Selected crystals that contain aluminium: calculated bulk modulus, mean nearest-neighbour distance and shear modulus

Values of bulk modulus, mean nearest-neighbour distance and shear modulus are given for 11 crystals that contain aluminium. They were obtained from PET-OMAD-S calculations run in UPET. Mean atomic mass: computed from the formula, independent of the calculations.

```
crystal,bulk modulus (GPa),mean nearest-neighbour distance (Å),mean atomic mass (u),shear modulus (GPa)
AlMoN2 (P4/mmm),312.92,2.08,37.7,100
Zr3Hf3Al6C10 (P-3m1),195.42,2.13,49.6,148
Sc6AlInN8 (P2),203.63,2.18,32.7,138
AlInB4Sb6 (Cm),72.85,2.35,76.3,38
Al3In3As2P4 (Cm),67.82,2.42,58.3,33
Ti2AlW (P4_2/mmc),148.15,2.50,76.6,63
SrAl2P2 (P6_3/mmc),64.74,2.55,40.7,45
V2AlRe (Heusler),209.78,2.60,78.8,49
Al4Ga5InSb10 (Pm),47.40,2.66,89.4,26
AlGaInSb3 (P3m1),46.57,2.69,96.1,23
Sc2AlGa (P4/mmm),77.55,2.88,46.7,40
```

Of the crystals listed, AlMoN2 has the highest bulk modulus (312.92 GPa) and AlGaInSb3 the lowest (46.57 GPa). The table shows a broad positive relation between shear modulus and bulk modulus: a higher shear modulus usually accompanies a higher bulk modulus.

An exception is Zr3Hf3Al6C10: its shear modulus is higher than that of AlMoN2 (148 GPa against 100 GPa), yet its bulk modulus is lower (195.42 GPa against 312.92 GPa). For the 3 members that contain antimony, the mean bulk modulus is 55.61 GPa. For all other members it is 160.00 GPa.